Table of bulk modulus, formation energy and longitudinal speed of sound for crystals that contain tantalum

Listed here are 10 crystals that contain tantalum together with their bulk modulus, formation energy and longitudinal speed of sound, as calculated in UPET at the PET-OMAD-S level.

```
crystal             bulk modulus (GPa)  formation energy (eV/atom)  longitudinal speed of sound (km/s)
TaNbW2C2N2 (Pm)                    337                       -0.75                                 6.8
HfTa3C4 (I4/mmm)                   290                       -0.80                                 5.9
ZrTa2C3 (Immm)                     277                       -0.82                                 6.4
Ta3V2WC6 (P-6)                     271                       -0.06                                 6.2
Ta5Pt2W (P-4m2)                    236                       -0.37                                 4.4
Ta6AlPt (Pm-3)                     195                       -0.31                                 4.4
Ta12Si2GeSn (Fm-3)                 187                       -0.23                                 4.5
Ti3Ta3Si4 (Amm2)                   173                       -0.80                                 6.1
HfTaAlC (P-3m1)                    153                       -0.65                                 5.1
TaCu3S4 (P-43m)                     42                       -0.63                                 3.8
```

TaNbW2C2N2 has the highest bulk modulus in the table, at 337 GPa, while TaCu3S4 has the lowest, at 42 GPa. The bulk modulus and the longitudinal speed of sound tend to go up and down together across the table. Ti3Ta3Si4 does not follow this pattern: its longitudinal speed of sound is higher than that of Ta5Pt2W (6.1 km/s against 4.4 km/s), yet its bulk modulus is lower (173 GPa against 236 GPa).